Calculations with rSCAN in VASP 6.6.1 provide the band gaps of the 6 crystals with the rutile structure shown in the table below. Relaxation of the crystal structures was carried out in advance with PBEsol. The column of mean atomic mass is obtained from the formula of each crystal rather than from the calculations.

```
crystal,mean atomic mass (u),band gap (eV)
SiO2,20.0,6.27
NaO2,18.3,0.00
PbO2,79.7,1.72
ZrO2,41.1,4.15
MoO2,42.6,0.00
WO2,71.9,0.00
```

Comparing the mean atomic mass with the band gap across the table reveals no consistent pattern.